The following table contains calculated values of the Poisson's ratio, shear modulus, maximum zone-centre phonon frequency without LO shift and band gap for 8 crystals that contain lead. The calculations were carried out in VASP with LDA.

<table>
<tr><th>crystal</th><th>Poisson's ratio</th><th>shear modulus (GPa)</th><th>max. phonon at Γ, no LO shift (cm⁻¹)</th><th>band gap (eV)</th></tr>
<tr><td>Li2MgPb (Heusler)</td><td>0.2452</td><td>21.70</td><td>322.7</td><td>0.000</td></tr>
<tr><td>SrTi2PbO6 (Fm-3m)</td><td>0.2635</td><td>114.28</td><td>838.9</td><td>1.862</td></tr>
<tr><td>BaSn2PbO6 (P4/mmm)</td><td>0.2636</td><td>95.75</td><td>743.3</td><td>1.352</td></tr>
<tr><td>Ba2ZrPbO6 (P4/mmm)</td><td>0.2640</td><td>86.50</td><td>746.9</td><td>1.687</td></tr>
<tr><td>NbAlPb2O6 (P4/mmm)</td><td>0.2644</td><td>111.47</td><td>739.4</td><td>0.719</td></tr>
<tr><td>PbSe (rock salt)</td><td>0.2759</td><td>31.68</td><td>64.7</td><td>0.000</td></tr>
<tr><td>Pt3Pb (Cu3Au type)</td><td>0.3871</td><td>54.22</td><td>161.8</td><td>0.000</td></tr>
<tr><td>YPb3 (Cu3Au type)</td><td>0.3941</td><td>14.11</td><td>127.6</td><td>0.000</td></tr>
</table>

Of the crystals listed, SrTi2PbO6 has the highest shear modulus, at 114.28 GPa, and YPb3 the lowest, at 14.11 GPa. As a rule, the crystals with the larger band gap are also those with the higher shear modulus. This does not hold for Ba2ZrPbO6 and NbAlPb2O6. The band gap of Ba2ZrPbO6 is larger (1.687 eV against 0.719 eV), but its shear modulus is lower (86.50 GPa against 111.47 GPa). Taken together, the 4 crystals that contain oxygen give a mean shear modulus of 102.00 GPa, the remaining ones a mean of 30.43 GPa.